Results for films that contain arsenic: mean nearest-neighbour distance and surface energy

Calculations with PET-OMat-S in UPET provided the mean nearest-neighbour distance and surface energy of the 9 films that contain arsenic collected in the following table.

```
crystal            crystal structure    film  mean nearest-neighbour distance (Å)  surface energy (J/m²)
InAs(11-20)                 wurtzite   8.6 Å                                2.654                    0.4
Al3GaBiAs3(11-20)                R3m  10.3 Å                                2.510                    0.5
Al2SbAs(11-20)                  P3m1   8.4 Å                                2.508                    0.5
Al2InAs3(010)                   Imm2   6.2 Å                                2.500                    0.7
Al2GaAs2P(010)                  Imm2   6.0 Å                                2.412                    0.8
Al2AsP(11-20)                    R3m  13.9 Å                                2.388                    0.8
TaAs2(100)                      C2/m  16.2 Å                                2.627                    1.2
Mn2As(100)                    P4/nmm   3.6 Å                                2.478                    1.3
Cr2AsP(100)                   Pmn2_1   4.7 Å                                2.230                    1.6
```

The values of the mean nearest-neighbour distance span the interval between 2.230 Å, found for Cr2AsP(100), and 2.654 Å, found for InAs(11-20). As a rule, though with some deviations, the crystals whose mean nearest-neighbour distance is larger are those whose surface energy is lower. TaAs2(100) and Al2InAs3(010) do not follow the tendency. The mean nearest-neighbour distance is 2.627 Å for TaAs2(100) and 2.500 Å for Al2InAs3(010), so larger for TaAs2(100), while the surface energy of TaAs2(100) (1.2 J/m²) is higher than that of Al2InAs3(010) (0.7 J/m²).